Using VASP with LDA, we obtained the volume per atom, density and net spin moment per atom of 6 crystals of two elements, listed in the table below. The mean atomic mass column is computed from the chemical formula alone.

| crystal | structure | volume per atom (Å³) | mean atomic mass (u) | density (g/cm³) | net moment per atom (μB) |
|---|---|---|---|---|---|
| FeO | I-4m2 | 10.174 | 35.92 | 5.863 | 0.0 |
| Fe2Ni3 | C2/m | 10.308 | 57.55 | 9.271 | 1.3 |
| CrC | rock salt | 8.000 | 32.00 | 6.643 | 0.0 |
| Fe3Rh | R-3m | 11.649 | 67.61 | 9.638 | 2.0 |
| PtRu7 | P4/mmm | 13.779 | 112.82 | 13.596 | 0.2 |
| Fe2As | P4/nmm | 11.804 | 62.20 | 8.751 | 0.0 |

The mean atomic mass and the volume per atom tend to move together. Where the mean atomic mass is higher, the volume per atom is mostly larger too. Compare Fe3Rh and Fe2As: the mean atomic mass is 67.61 u for Fe3Rh and 62.20 u for Fe2As, while the volume per atom is 11.649 Å³ and 11.804 Å³. Against the tendency, the volume per atom of Fe3Rh is smaller. No crystal in the table exceeds the volume per atom of PtRu7, and none falls below that of CrC.